The following table gives calculated minimum direct gap and surface energy for 8 films that contain oxygen. The calculations used PBE and were carried out with GPAW 26.7.0 with local orbitals.

```
crystal        crystal structure    film  minimum direct gap (eV)  surface energy (J/m²)
GeO2(001)               P4_32_12   5.5 Å                    2.140                    1.4
MgZnO2(11-20)               P3m1   8.2 Å                    2.051                    1.3
MgSiO3(100)                 C2/m  10.4 Å                    2.900                    1.1
TiO2(001)               I4_1/amd   7.3 Å                    1.776                    1.0
SiGeO4(110)               I4_1md   4.4 Å                    3.031                    0.9
ScPO4(110)              I4_1/amd   4.7 Å                    3.902                    0.8
WPbO4(001)                I4_1/a   6.1 Å                    3.542                    0.3
AgIO4(110)                 I-42m  11.1 Å                    0.846                    0.2
```

The values of the surface energy and of the minimum direct gap appear unrelated across these crystals.